**Worked example with crystals of three elements: mean nearest-neighbour distance, formation energy and density**

In this example, UPET 0.3.1 and PET-OMat-S were used to calculate the mean nearest-neighbour distance, formation energy and density for 7 crystals of three elements, and the results are collected in the table below. Only the mean atomic mass is not calculated here. It is simply derived from the formula of each crystal.

```
crystal          mean atomic mass (u)  mean nearest-neighbour distance (Å)  formation energy (eV/atom)  density (g/cm³)
Al3BP4 (Cc)                     26.96                               2.1791                      −0.426             2.44
ScAlN2 (P4/mmm)                 24.99                               2.1664                      −1.442             4.06
YAlN2 (Pm)                      35.98                               2.0981                      −1.301             4.91
LiGaTe2 (P3m1)                  82.97                               2.7900                      −0.429             4.98
Al2BiSb (Pm)                    96.18                               2.7214                      −0.017             5.02
ZnNiTe2 (P-3m1)                 94.82                               2.7015                      −0.096             7.49
Mn2NiCu (R3m)                   58.03                               2.4352                       0.046             8.74
```

A quick scan shows that the formation energy ranges from −1.442 eV/atom for ScAlN2 up to 0.046 eV/atom for Mn2NiCu. One trend stands out: when the density is higher, the formation energy is in most cases higher too. Looking closely, YAlN2 and Al3BP4 do not fit the pattern. The density is 4.91 g/cm³ for YAlN2 and 2.44 g/cm³ for Al3BP4, while the formation energy is −1.301 eV/atom for YAlN2 and −0.426 eV/atom for Al3BP4, so the formation energy of YAlN2 is lower. Even with almost the same density, 4.91 g/cm³ for YAlN2 and 4.98 g/cm³ for LiGaTe2, these two crystals differ clearly in formation energy, at −1.301 eV/atom and −0.429 eV/atom. Splitting the table into two groups helps. Those that contain aluminium, 4 crystals in all, average −0.796 eV/atom in formation energy, compared with −0.160 eV/atom for the rest.